Comparing maximum gap near the Fermi level and maximum atomic spin moment across point defects in crystals that contain oxygen

For this part of the report we calculated the maximum gap near the Fermi level and maximum atomic spin moment of 8 point defects in crystals that contain oxygen using PBEsol+D3(BJ) in SIESTA 5.4.2, and the results are collected in the table. The geometries were relaxed first, using PBEsol, and then kept fixed for these calculations.

\begin{tabular}{lrrrr}
\hline
crystal & crystal structure & defect & max. gap near the Fermi level (eV) & max. spin moment of an atom (μB) \\
\hline
ZnCO3 & R-3c & Zn vacancy, cell of 39 atoms & 3.97 & 0.11 \\
Si2CO6 & C2 & 16.7\% B & 6.09 & 0.21 \\
SiO2 & C2/c & B-doped, cell of 24 atoms & 5.51 & 0.22 \\
BeO & P4\_2/mnm & Be vacancy, cell of 31 atoms & 6.64 & 0.40 \\
MgO & rock salt & P-doped, cell of 32 atoms & 2.87 & 0.47 \\
SiGeO4 & C2 & N-doped, cell of 36 atoms & 2.35 & 0.71 \\
NaHO & Pbcm & H vacancy, cell of 23 atoms & 2.93 & 0.81 \\
GeO2 & P3\_221 & Ge vacancy, cell of 26 atoms & 1.59 & 1.00 \\
\hline
\end{tabular}

The maximum gap near the Fermi level ranges from 1.59 eV for the Ge vacancy in GeO2 up to 6.64 eV for the Be vacancy in BeO. When we compare the maximum gap near the Fermi level with the maximum atomic spin moment, we see that a larger maximum gap near the Fermi level usually comes with a smaller maximum atomic spin moment. One case that goes against this is the Be vacancy in BeO compared with the Zn vacancy in ZnCO3. With a maximum gap near the Fermi level of 6.64 eV against 3.97 eV, the Be vacancy in BeO has the larger maximum gap near the Fermi level, but its maximum atomic spin moment of 0.40 μB is larger than the 0.11 μB of the Zn vacancy in ZnCO3.